**Minimum optical phonon frequency, density and Young's modulus for a set of crystals that contain carbon**

Calculated with PET-OMat-S in UPET, the minimum optical phonon frequency, density and Young's modulus of 11 crystals that contain carbon are summarized in the following table.

```
crystal	min. optical phonon at Γ (cm⁻¹)	density (g/cm³)	Young's modulus (GPa)
TiSiC2 (Pm)	95	3.5	175.0
Sc3SnC (Pm-3m)	142	4.7	189.3
TaGeC2 (R3m)	99	8.6	205.3
Ge5C3 (P-43m)	136	5.6	215.7
Zr3CN (R3m)	117	6.6	224.2
Ti3CrC2 (P6_3/mmc)	56	5.0	249.9
NbCrC2 (P4/mmm)	-40	6.8	321.5
Zr6C5N (C2/m)	169	6.7	385.0
HfTi4CN4 (R3m)	99	7.1	395.3
Ta2WMo3C6 (Cm)	39	11.6	425.4
Ta2WC3 (Cmcm)	78	14.7	461.0
```

The density ranges from 3.5 g/cm³ for TiSiC2 to 14.7 g/cm³ for Ta2WC3. Across the table, Young's modulus and density broadly rise together.

Exceptions do occur. Ti3CrC2 has a higher Young's modulus than TaGeC2 (249.9 GPa against 205.3 GPa), yet its density is lower (5.0 g/cm³ against 8.6 g/cm³). The 3 crystals that contain tantalum have a mean density of 11.6 g/cm³, compared with 5.8 g/cm³ for the rest. Imaginary frequencies appear in the table as negative values. Their presence shows that the structure is dynamically unstable in the form considered.